# Table of crystals that contain nitrogen with their computed minimum direct gaps

For 9 crystals that contain nitrogen we calculated the minimum direct gaps with PBEsol in Quantum ESPRESSO, and the table collects the results. These calculations use structures that were relaxed with a different method, rev-vdW-DF2. Unlike the other columns, the mean atomic mass is fixed by the formula alone.

```
crystal              minimum direct gap (eV)  mean atomic mass (u)
BN (Fmm2)                              4.450                    12
AlBN2 (Pmmn)                           3.641                    16
AlBN2 (C2/m)                           2.911                    16
AlB3N4 (Pmm2)                          2.760                    14
AlBN2 (Pmma)                           2.583                    16
AlPN2 (C2/m)                           1.546                    21
AlB5P2N4 (Cm)                          1.199                    17
SiH5CBrN2Cl2 (Pmm2)                    1.162                    19
InB7N8 (Amm2)                          0.744                    19
```

The minimum direct gap is largest for BN (4.450 eV) and smallest for InB7N8 (0.744 eV). As a rough pattern, crystals with a larger minimum direct gap tend to have a lower mean atomic mass, though not every pair follows it. One pair that breaks the pattern is AlBN2 (Pmmn) and AlB3N4. The minimum direct gap of AlBN2 (Pmmn) is 3.641 eV and that of AlB3N4 is 2.760 eV, yet the mean atomic mass of AlBN2 (Pmmn), 16 u, is higher than the 14 u of AlB3N4.